Table of Young's modulus, transverse speed of sound, elastic constant C12 and longitudinal speed of sound for crystals that contain indium

I calculated the Young's modulus, transverse speed of sound, elastic constant C12 and longitudinal speed of sound of 9 crystals that contain indium with PBEsol, using VASP 6.6.1, and the values are collected in the table below.

| crystal | structure | Young's modulus (GPa) | transverse speed of sound (km/s) | C12 (GPa) | longitudinal speed of sound (km/s) |
|---|---|---|---|---|---|
| InB3N4 | P-43m | 383.49 | 5.3 | 188.0 | 9.5 |
| Al3GaInP5 | R3m | 110.87 | 3.6 | 52.0 | 6.5 |
| Al3In2P5 | R3m | 100.77 | 3.4 | 51.4 | 6.1 |
| Ga2In3P5 | I-4m2 | 97.84 | 2.9 | 30.4 | 5.2 |
| AlGa2InAs4 | P-42m | 92.79 | 2.7 | 49.0 | 4.8 |
| AlInAs2 | P3m1 | 80.36 | 2.6 | 45.3 | 4.7 |
| InOF | R-3m | 123.72 | 2.5 | 123.5 | 5.6 |
| In2Ni3Ag | P6/mmm | 109.33 | 2.2 | 111.1 | 4.5 |
| In3AuSb2Te2 | P-4m2 | 45.83 | 1.6 | 26.1 | 3.3 |

As far as I can see, transverse speed of sound and longitudinal speed of sound tend to rise together here. I'd point out AlGa2InAs4 and InOF as a counterexample. AlGa2InAs4 has a transverse speed of sound of 2.7 km/s and InOF one of 2.5 km/s, while their longitudinal speeds of sound are 4.8 km/s and 5.6 km/s, so the longitudinal speed of sound of AlGa2InAs4 is lower.